Volume per atom and density of crystals of space group P-6m2

We calculated the volume per atom and density of 8 crystals of space group P-6m2 with r2SCAN, using the unnamed plane-wave code. The table collects the results. The mean atomic mass is read off the formula. It is not an output of the calculations.

| crystal | volume per atom (Å³) | density (g/cm³) | mean atomic mass (u) |
|---|---|---|---|
| TaWMoP3 | 14.9 | 10.31 | 92.3 |
| Ca2BrCl3 | 35.1 | 2.10 | 44.4 |
| Ti2Ta3NbN6 | 10.3 | 11.01 | 68.0 |
| Ag3Ir | 16.2 | 13.19 | 129.0 |
| CaAlGe | 22.8 | 3.39 | 46.6 |
| LiMg7 | 22.1 | 1.66 | 22.1 |
| AlInSn4N2 | 20.4 | 6.57 | 80.6 |
| WP2 | 16.5 | 8.23 | 81.9 |

Crystals with a higher mean atomic mass mostly have a higher density too. Compare WP2 and Ti2Ta3NbN6. The mean atomic mass of WP2 is higher, 81.9 u against 68.0 u, but its density is lower: 8.23 g/cm³ against 11.01 g/cm³. The atoms of WP2 are heavier, yet WP2 is the less dense of the two. The reason is volume: each atom takes up 16.5 Å³ in WP2, against 10.3 Å³ in Ti2Ta3NbN6. Density is mean atomic mass over volume per atom, so the extra room outweighs the extra mass. The density ranges from 1.66 g/cm³ for LiMg7 up to 13.19 g/cm³ for Ag3Ir.